Comparing densities of states near the Fermi level across crystals of four elements

The following table covers 8 crystals of four elements. It shows their calculated densities of states near the Fermi level, obtained with LDA (VWN) in FLEUR. The crystal structures were relaxed beforehand with r2SCAN, a different method from the one used for these values. One column needs no calculation at all. The mean atomic mass comes straight from the chemical formula.

| crystal | structure | DOS within 0.2 eV of the Fermi level (states/eV per atom) | mean atomic mass (u) |
|---|---|---|---|
| AlGaAsN | R3m | 0.133 | 46.41 |
| NbWSiC | Pmm2 | 0.475 | 79.21 |
| WMoSiC | Pmm2 | 0.476 | 79.97 |
| KScRu2O6 | P4/mmm | 0.552 | 38.22 |
| CrRuWN3 | P3m1 | 0.575 | 63.15 |
| Hf3Co3Si2Ge | P-6 | 0.680 | 93.45 |
| Nb3AgPtW3 | Pmmm | 1.000 | 141.65 |
| Zr2TaAlW4 | P4/mmm | 1.040 | 140.72 |

Compare the columns for density of states near the Fermi level and mean atomic mass. Where the density of states near the Fermi level is higher, the mean atomic mass is mostly higher too. Not every pair fits. Compare KScRu2O6 (density of states near the Fermi level 0.552 states/eV per atom, mean atomic mass 38.22 u) with NbWSiC (density of states near the Fermi level 0.475 states/eV per atom, mean atomic mass 79.21 u). The density of states near the Fermi level is higher for KScRu2O6, and yet the mean atomic mass is lower. It helps to look at a subset. Among the crystals, 5 contain tungsten. Their mean density of states near the Fermi level is 0.713 states/eV per atom, against 0.455 states/eV per atom for the remaining ones. The density of states near the Fermi level is highest for Zr2TaAlW4 (1.040 states/eV per atom) and lowest for AlGaAsN (0.133 states/eV per atom).